A look at minimum direct gaps in crystals that contain barium

What follows are the calculated minimum direct gaps of 16 crystals that contain barium. The method was HSEsol, and the program was VASP. A separate method, r2SCAN, was used to relax the structures first. The mean atomic mass needs no simulation. Each formula determines it.

| crystal | structure | mean atomic mass (u) | minimum direct gap (eV) |
|---|---|---|---|
| BaSrSn2Se6 | Imm2 | 94 | 0.2 |
| Ba3BiN | Pm-3m | 127 | 0.5 |
| BaAgAs | P6_3/mmc | 107 | 0.6 |
| BaCu2Se2 | I4/mmm | 84 | 1.2 |
| Ba2ScNbO6 | P4/mmm | 51 | 1.9 |
| Ba3SeO2 | P-3m1 | 87 | 2.7 |
| BaTe | rock salt | 132 | 2.7 |
| BaSe | rock salt | 108 | 3.0 |
| BaS | rock salt | 85 | 3.1 |
| BaO | rock salt | 77 | 3.2 |
| BaTi2PbO6 | Amm2 | 54 | 3.7 |
| Ba3ZrTi2O9 | Pmm2 | 50 | 3.9 |
| BaTiO3 | I4/m | 47 | 4.0 |
| Ba2TiSnO6 | Fm-3m | 54 | 4.5 |
| BaCaZr2O6 | Cmmm | 46 | 4.8 |
| Ba2TaAlO6 | Fm-3m | 58 | 5.0 |

- Of all the crystals here, Ba2TaAlO6 has the largest minimum direct gap, at 5.0 eV. BaSrSn2Se6 has the smallest, at 0.2 eV.
- As a rule, the minimum direct gap is smaller where the mean atomic mass is higher.
- Compare BaTe with BaSrSn2Se6. The mean atomic mass is 132 u for BaTe and 94 u for BaSrSn2Se6. The minimum direct gap is 2.7 eV for BaTe and 0.2 eV for BaSrSn2Se6. So BaTe has the higher mean atomic mass but the larger minimum direct gap.
- In BaO 3.2 eV, BaS 3.1 eV, BaSe 3.0 eV, BaTe 2.7 eV, a single element moves down its group. The minimum direct gap drops steadily along the way.